Calculated Fermi velocity and net spin moment per atom of 13 crystals that contain nickel are given below. Method: r2SCAN. Program: the unnamed code. Structures: relaxed with PBEsol prior to these calculations.

```
crystal,mean Fermi velocity (×10⁵ m/s),net moment per atom (μB)
Fe2CoNi (P4/mmm),2.96,2.122
Fe2Ni (Immm),3.96,2.091
FeCoNi (I4mm),3.31,1.775
MnNi3 (Cu3Au type),4.64,1.372
FeNi3 (I4/mmm),2.81,1.257
MnNi2Sn (Heusler),5.75,1.100
CoNi2Rh (C2/m),3.48,1.067
CoNiCu (I4mm),3.94,0.816
MnAl2Ni (P4/mmm),4.67,0.637
NiPd (C2/m),2.97,0.567
CrNi3 (P-6m2),2.88,0.454
CrNi3 (I4/mmm),2.65,0.424
In2CoNi (P4/mmm),6.12,0.294
```

For these crystals, Fermi velocity and net spin moment per atom are not related in any evident way. Of the crystals listed, 4 contain iron. Their mean net spin moment per atom is 1.811 μB, against 0.748 μB for the others. The largest net spin moment per atom belongs to Fe2CoNi, at 2.122 μB. The smallest belongs to In2CoNi, at 0.294 μB.